Calculated ionisation energy and layer spacing of sheets that contain bismuth

The following table holds calculated values. It gives the ionisation energy and layer spacing for 6 sheets that contain bismuth. The calculations used PBE+D4 in CP2K 2026.2.

```
crystal                              form  ionisation energy (eV)  layer spacing (Å)
BiSbTe3                          2 layers                   4.095              10.11
BiSbTe2Se                        2 layers                   4.973               9.93
Bi2Te2Se                         2 layers                   5.003              10.02
Bi4Te2Se3S                       2 layers                   5.065               9.76
Bi2TeSe2                         2 layers                   5.325               9.81
Bi2Se3      parallel, Se over a deeper Se                   5.621               9.48
```

As a rule, a larger layer spacing goes with a lower ionisation energy in this table. Bi2Te2Se and BiSbTe2Se form an exception. Bi2Te2Se has the larger layer spacing of the two, with 10.02 Å against 9.93 Å. Its ionisation energy, however, is higher, with 5.003 eV against 4.973 eV.